We calculated the volume per atom and density of states near the Fermi level of 12 crystals of space group Cmmm with PBEsol, using VASP. The results are collected in the table.

\begin{tabular}{lrr}
\hline
crystal & volume per atom (Å³) & DOS within 0.2 eV of the Fermi level (states/eV per atom) \\
\hline
TaAlSe2O2 & 15.3 & 0.19 \\
TaAsS4 & 20.6 & 0.24 \\
Al4CuAg & 17.3 & 0.30 \\
NbAl6Mo & 15.2 & 0.40 \\
TaMo3 & 15.9 & 0.47 \\
CaZrPd2Pb & 20.7 & 0.51 \\
Ti2Mo2CN & 12.3 & 0.71 \\
HfMoSe4 & 22.9 & 0.75 \\
MnFe3 & 10.8 & 1.06 \\
Ti2NbMo3 & 15.7 & 1.07 \\
MnNi5 & 10.7 & 1.18 \\
ZrNb3 & 18.5 & 1.59 \\
\hline
\end{tabular}

At the top of the range for volume per atom was HfMoSe4 with 22.9 Å³. At the bottom was MnNi5 with 10.7 Å³. Across the table, the density of states near the Fermi level gave no clear indication of the volume per atom.